**Crystals of four elements: Young's modulus, transverse speed of sound, mean nearest-neighbour distance and elastic constant C13**

For 20 crystals of four elements we calculated the Young's modulus, transverse speed of sound, mean nearest-neighbour distance and elastic constant C13 with MACE-MPA-0 in MACE, and the results are gathered in the table below.

| crystal | structure | Young's modulus (GPa) | transverse speed of sound (km/s) | mean nearest-neighbour distance (Å) | C13 (GPa) |
|---|---|---|---|---|---|
| MgZrAl2O6 | P4/mmm | 304 | 5.21 | 1.97 | 110.57 |
| Ti2Nb2VN5 | R3m | 330 | 4.34 | 2.11 | 218.57 |
| HfNbSi2O8 | I-4m2 | 233 | 3.94 | 1.72 | 143.33 |
| Nb2VCN2 | I4mm | 289 | 3.88 | 2.11 | 176.02 |
| Ba2HfTiO6 | P4/mmm | 247 | 3.74 | 2.20 | 98.45 |
| MgCdGe2O6 | R3 | 189 | 3.56 | 1.95 | 76.93 |
| Co3NiPtRu5 | P4mm | 337 | 3.30 | 2.58 | 210.30 |
| Sc2AlInN4 | P-4m2 | 126 | 3.28 | 2.05 | 120.42 |
| Al6As3P2N | P31m | 89 | 3.22 | 2.22 | 56.78 |
| BaHfGa2O6 | P4/mmm | 195 | 3.10 | 2.08 | 102.97 |
| SrAl2PbO6 | P4/mmm | 154 | 3.02 | 2.07 | 91.31 |
| ZrSnPb2O6 | P4/mmm | 192 | 3.00 | 2.24 | 92.82 |
| BaSc2Si2O8 | P-3c1 | 66 | 2.85 | 1.78 | 50.21 |
| Mn2ReSnC | P4/mmm | 164 | 2.40 | 2.16 | 74.52 |
| YPbPO | P4/mmm | 102 | 2.35 | 2.66 | 54.22 |
| InSb2BrO4 | P4/mmm | 90 | 2.32 | 2.34 | 26.14 |
| Mg4Te2SeS | R3m | 42 | 2.20 | 2.62 | 30.33 |
| Zn4HgSe2S3 | R3m | 62 | 2.13 | 2.41 | 36.80 |
| HfMnCu2S4 | I-42m | 50 | 1.91 | 2.36 | 62.95 |
| TiAlAgTe4 | I-4 | 18 | 1.21 | 2.67 | 16.94 |

The elastic constant C13 and the Young's modulus broadly move together here, with a higher elastic constant C13 typically paired with a higher Young's modulus. Sc2AlInN4 and ZrSnPb2O6 break the pattern: Sc2AlInN4 has the higher elastic constant C13 of the two (120.42 GPa versus 92.82 GPa), and still its Young's modulus (126 GPa) is lower than that of ZrSnPb2O6 (192 GPa). Ti2Nb2VN5 shows the highest elastic constant C13 in this set, 218.57 GPa, and TiAlAgTe4 the lowest, 16.94 GPa. The 3 crystals that contain niobium have a mean elastic constant C13 of 179.31 GPa, while the others average 77.22 GPa.

Calculations of this kind do not tell us whether all of these crystals can actually be made, and some of them exist only on paper.